**Calculated band gap and surface energy for films that contain phosphorus**

The table lists 8 films that contain phosphorus together with their band gap and surface energy, as calculated with PBEsol in VASP 6.6.1.

| crystal | crystal structure | film | band gap (eV) | surface energy (J/m²) |
|---|---|---|---|---|
| Nb6AsP5(010) | Imm2 | 15.0 Å | 0.00 | 2.926 |
| LuNi4P2(001) | P4_2/mnm | 8.9 Å | 0.00 | 2.124 |
| Ru2AsP(010) | Pmn2_1 | 16.9 Å | 0.00 | 2.117 |
| GaInP2(100) | Pmn2_1 | 10.0 Å | 1.01 | 0.739 |
| AlGa4P5(100) | I-4m2 | 3.9 Å | 1.85 | 0.722 |
| AlIn2Sb2P(010) | Imm2 | 11.0 Å | 0.25 | 0.556 |
| In3Sb2P(11-20) | P3m1 | 8.9 Å | 0.85 | 0.421 |
| In2BiP(11-20) | R3m | 4.4 Å | 1.31 | 0.309 |

On the whole, the band gap goes down as the surface energy goes up, although some crystals may not fit the trend. GaInP2(100) and AlIn2Sb2P(010) go against this. The surface energy of GaInP2(100) is higher (0.739 J/m² versus 0.556 J/m²), but its band gap, 1.01 eV, is larger than the 0.25 eV of AlIn2Sb2P(010). Of the crystals in the table, Nb6AsP5(010) has the highest surface energy, at 2.926 J/m², and In2BiP(11-20) the lowest, at 0.309 J/m².